Calculations with PET-OMat-S+D3(BJ) in UPET were carried out for 12 crystals with the zinc-blende structure. The table lists the resulting Young's modulus, lattice parameter a and longitudinal speed of sound.

| crystal | Young's modulus (GPa) | a (Å) | longitudinal speed of sound (km/s) |
|---|---|---|---|
| CsF | 5.8 | 6.59 | 2.30 |
| HgTe | 42.5 | 6.55 | 2.84 |
| GaSb | 76.2 | 6.13 | 4.03 |
| CdSe | 39.5 | 6.12 | 3.53 |
| HgS | 46.0 | 5.92 | 3.25 |
| CdS | 46.4 | 5.86 | 4.11 |
| ZnSe | 71.8 | 5.66 | 4.34 |
| MgS | 50.0 | 5.63 | 6.33 |
| AlP | 121.1 | 5.45 | 7.99 |
| GaP | 127.2 | 5.44 | 6.02 |
| BP | 352.5 | 4.50 | 10.99 |
| BN | 828.0 | 3.60 | 15.67 |

As a rule, where the longitudinal speed of sound was higher, the lattice parameter a was smaller. The trend did not hold for GaSb compared with HgS. Although GaSb had the higher longitudinal speed of sound (4.03 km/s versus 3.25 km/s), its lattice parameter a (6.13 Å) was larger than that of HgS (5.92 Å).

Replacing one element by the next one down its group did not change the lattice parameter a in one direction (BP 4.50 Å, AlP 5.45 Å, GaP 5.44 Å). Of all entries, CsF had the largest lattice parameter a (6.59 Å) and BN the smallest (3.60 Å).